## Crystals of space group Pnma that contain carbon: computed density and volume per atom

The table below lists the density and volume per atom of 12 crystals of space group Pnma that contain carbon, calculated with PBEsol in VASP. The column with the mean atomic mass is derived from the formula, not from the calculated results.

```
crystal	mean atomic mass (u)	density (g/cm³)	volume per atom (Å³)
CsTeCN	71.63	4.0	29.98
CdCO3	34.48	5.3	10.80
Zr2CN	52.12	7.0	12.29
Fe3C	44.89	8.3	9.03
Mn3C	44.21	8.3	8.84
Ni3C	47.02	8.7	8.98
Mo3C	74.97	9.9	12.59
HfVC	80.48	9.9	13.51
HfCrC	80.83	10.4	12.85
HfMoC	95.48	11.4	13.86
Ta2C3	79.59	12.4	10.68
W3C	140.88	18.2	12.87
```

The largest volume per atom in the table is found for CsTeCN (29.98 Å³), and the smallest volume per atom for Mn3C (8.84 Å³). Mean atomic mass and volume per atom follow each other loosely: the crystals with a higher mean atomic mass are mostly those with a larger volume per atom.

Exceptions exist, such as HfCrC compared with CsTeCN. The mean atomic mass of HfCrC (80.83 u) is higher than that of CsTeCN (71.63 u), but its volume per atom (12.85 Å³) is smaller than 29.98 Å³. The same is seen when Ni3C is compared with CdCO3. Although the mean atomic mass of Ni3C is higher (47.02 u vs. 34.48 u), the volume per atom of Ni3C is smaller, at 8.98 Å³ compared with 10.80 Å³ for CdCO3.